# Change in volume per atom, gap between filled and empty levels and distance to the site's neighbours of point defects in crystals that contain selenium

Values of change in volume per atom, gap between filled and empty levels and distance to the site's neighbours for 6 point defects in crystals that contain selenium. They were calculated in the unnamed code with r2SCAN+rVV10.

```
crystal     crystal structure                      defect  change in volume (%)  gap between filled and empty levels (eV)  mean distance to neighbours (Å)
WTeSe                   P-6m2  Bi-doped, cell of 24 atoms                  6.22                                     0.000                            3.027
Mo3TeSeS4                  Cm   I-doped, cell of 45 atoms                  2.59                                     0.000                            2.729
CuBSe2                  I-42d  Cd-doped, cell of 40 atoms                  1.95                                     0.000                            2.572
Mg2ZnSe2S              Cmc2_1  Cd-doped, cell of 48 atoms                  1.03                                     3.055                            2.570
AlGa7Se5S3               P3m1  In-doped, cell of 48 atoms                  0.84                                     1.527                            2.543
Ga3InTeSe3               P3m1  Al-doped, cell of 32 atoms                  0.11                                     0.791                            2.468
```

The change in volume per atom mostly runs against the gap between filled and empty levels. A larger gap between filled and empty levels tends to mean a smaller change in volume per atom. Cd-doped Mg2ZnSe2S goes against this: its gap between filled and empty levels is larger than that of Al-doped Ga3InTeSe3 (3.055 eV against 0.791 eV), yet its change in volume per atom is larger (1.03 % against 0.11 %).